## Computed mean nearest-neighbour distance and surface energy for a set of films that contain silicon

For 11 films that contain silicon, the mean nearest-neighbour distance and surface energy were determined by calculation. The method was SevenNet-0+D3(BJ) and the code was SevenNet.

```
crystal,crystal structure,film,mean nearest-neighbour distance (Å),surface energy (J/m²)
Si3N4(0001),P6_3/m,5.8 Å,1.6596,3.020
SiC(11-20),R3m,4.6 Å,1.7011,2.311
CoSi(001),P2_13,4.4 Å,2.2884,2.231
Si2CN4(010),P2_1/m,4.1 Å,1.5167,2.034
SiO2(110),C222_1,13.0 Å,1.5985,1.704
Sc2TiSiO7(010),Cm,4.4 Å,1.7856,1.595
SnSiO4(010),Cmmm,6.4 Å,1.8633,1.254
LaTaSi2O8(100),I-4m2,3.4 Å,1.7321,0.925
HfSiO4(100),I-4m2,7.5 Å,1.8057,0.843
Ca4SiGe(101),P4/mmm,16.4 Å,3.0537,0.597
SiCO4(110),C222_1,9.0 Å,1.3907,0.051
```

No clear relationship between the surface energy and the mean nearest-neighbour distance emerges from this table. Across the table, the mean nearest-neighbour distance spans from 1.3907 Å in SiCO4(110) up to 3.0537 Å in Ca4SiGe(101).